**Crystals that contain oxygen: calculated net spin moment per atom and band gap on the k-point mesh**

For 10 crystals that contain oxygen we collect here the net spin moment per atom and band gap on the k-point mesh, obtained from calculations with r2SCAN in VASP 6.6.1. Before these calculations, all structures were relaxed with PBE+U. Zero stands for any gap under 0.1 eV. It should be kept in mind that the mean atomic mass follows from the formula alone and is not a computed result.

```
crystal     structure  mean atomic mass (u)  net moment per atom (μB)  gap on the k-point mesh (eV)
VMn3O6           Cmmm                 31.18                     1.314                           0.0
MnCrO3F2         Cmcm                 27.56                     0.714                           0.0
Cr2InSbO6          R3                 43.66                     0.600                           1.1
V3ZnO6           Cmmm                 31.42                     0.425                           0.0
CaV3FeO8       Cmc2_1                 28.98                     0.242                           0.0
Sr3V2IrO9        C2/c                 46.73                     0.067                           0.0
LiCoPtO4         Imma                 46.42                     0.000                           1.8
MnAlTl2O4        Imma                 69.33                     0.000                           0.0
Nb2V2Zn2O9      P-3c1                 37.50                     0.000                           0.7
Ba2Ni2CuO5       Cmmm                 53.56                     0.000                           0.1
```

It is instructive to look at VMn3O6 and V3ZnO6. Their mean atomic mass hardly differs (31.18 u, 31.42 u), but the net spin moment per atom of VMn3O6 is 1.314 μB and that of V3ZnO6 is 0.425 μB. The mean atomic mass and the net spin moment per atom broadly run against each other: where the mean atomic mass is higher, the net spin moment per atom is usually smaller.

A counterexample is provided by Sr3V2IrO9 and Nb2V2Zn2O9. With a mean atomic mass of 46.73 u, Sr3V2IrO9 lies above Nb2V2Zn2O9 at 37.50 u, but its net spin moment per atom, at 0.067 μB, is larger than the 0.000 μB found for Nb2V2Zn2O9. The 3 crystals that contain manganese have a mean net spin moment per atom of 0.676 μB, the others one of 0.191 μB.